**Crystals that contain magnesium: calculated volume per atom, formation energy, minimum direct gap and effective electron mass**

Using the unnamed code with r2SCAN, we obtained the volume per atom, formation energy, minimum direct gap and effective electron mass of 17 crystals that contain magnesium, listed below.

<table>
<tr><th>crystal</th><th>structure</th><th>volume per atom (Å³)</th><th>formation energy (eV/atom)</th><th>minimum direct gap (eV)</th><th>electron mass (mₑ)</th></tr>
<tr><td>Mg4Zn3O7</td><td>R-3m</td><td>9.5</td><td>−2.354</td><td>2.67</td><td>0.39</td></tr>
<tr><td>Mg2ScTaO6</td><td>P4/mmm</td><td>12.5</td><td>−2.719</td><td>2.48</td><td>0.34</td></tr>
<tr><td>MgHgS2</td><td>Cm</td><td>24.2</td><td>−0.941</td><td>1.49</td><td>0.20</td></tr>
<tr><td>Mg4ZnO5</td><td>I4/m</td><td>9.4</td><td>−2.687</td><td>4.77</td><td>0.35</td></tr>
<tr><td>YMgGaSnN4</td><td>Pm</td><td>14.2</td><td>−0.747</td><td>1.29</td><td>0.19</td></tr>
<tr><td>Mg4CdO5</td><td>I4/m</td><td>10.2</td><td>−2.560</td><td>4.02</td><td>0.33</td></tr>
<tr><td>MgAg2SnS4</td><td>I-42m</td><td>23.9</td><td>−0.674</td><td>0.97</td><td>0.20</td></tr>
<tr><td>Mg3Zn2HgO6</td><td>P3m1</td><td>12.6</td><td>−1.985</td><td>0.40</td><td>0.32</td></tr>
<tr><td>Mg2ZnCd2HgTe6</td><td>C2</td><td>33.6</td><td>−0.661</td><td>1.36</td><td>0.12</td></tr>
<tr><td>MgGeAsN</td><td>P3m1</td><td>17.9</td><td>−0.439</td><td>1.61</td><td>0.31</td></tr>
<tr><td>Mg2Zn5Te6S</td><td>R3m</td><td>28.6</td><td>−0.712</td><td>1.18</td><td>0.24</td></tr>
<tr><td>Mg2Cd2HgTe5</td><td>R3m</td><td>34.7</td><td>−0.686</td><td>0.91</td><td>0.10</td></tr>
<tr><td>SrMgO4</td><td>I422</td><td>11.6</td><td>−1.609</td><td>3.49</td><td>0.87</td></tr>
<tr><td>Mg5ZnSe6</td><td>P4/mmm</td><td>20.2</td><td>−1.299</td><td>1.47</td><td>0.37</td></tr>
<tr><td>MgZn7O8</td><td>Amm2</td><td>11.8</td><td>−1.777</td><td>1.40</td><td>0.21</td></tr>
<tr><td>Mg2HfGeO6</td><td>R3</td><td>10.5</td><td>−2.846</td><td>4.83</td><td>0.50</td></tr>
<tr><td>Mg3AlGaO6</td><td>R3m</td><td>10.8</td><td>−2.699</td><td>3.81</td><td>0.37</td></tr>
</table>

Crystals with a larger volume per atom tend to have a smaller effective electron mass. The trend does not hold for SrMgO4 and Mg4ZnO5. Although SrMgO4 has the larger volume per atom (11.6 Å³ versus 9.4 Å³), its effective electron mass of 0.87 mₑ is larger than the 0.35 mₑ of Mg4ZnO5. Another counterexample comes from Mg5ZnSe6 and MgZn7O8. Although Mg5ZnSe6 shows the larger volume per atom of the two, at 20.2 Å³ against 11.8 Å³, its effective electron mass is larger, with 0.37 mₑ for Mg5ZnSe6 and 0.21 mₑ for MgZn7O8. The volume per atom hardly separates SrMgO4 (11.6 Å³) from MgZn7O8 (11.8 Å³), whereas the effective electron mass does (0.87 mₑ versus 0.21 mₑ).